## Densities of states near the Fermi level of crystals that contain tungsten

Below are 7 crystals that contain tungsten with their densities of states near the Fermi level. We computed them with WC+SOC, using FLEUR MaX-R8.1. The relaxed structures come from PBE. The mean atomic mass was not computed. It is taken from each formula.

| crystal | mean atomic mass (u) | DOS within 0.2 eV of the Fermi level (states/eV per atom) |
|---|---|---|
| TaWMo (P3m1) | 153.58 | 0.470 |
| AgW (Cmmm) | 145.86 | 0.697 |
| WMo (Cmmm) | 139.90 | 0.533 |
| CrW2 (P-3m1) | 139.89 | 0.874 |
| CuW (P4/mmm) | 123.69 | 0.808 |
| W2MoSi6 (C2/m) | 70.24 | 0.090 |
| TiAl5CoW (P4/mmm) | 53.19 | 0.719 |

Knowing the mean atomic mass of a crystal here does not tell much about its density of states near the Fermi level. The mean density of states near the Fermi level is 0.364 states/eV per atom for the 3 crystals that contain molybdenum and 0.774 states/eV per atom for the rest.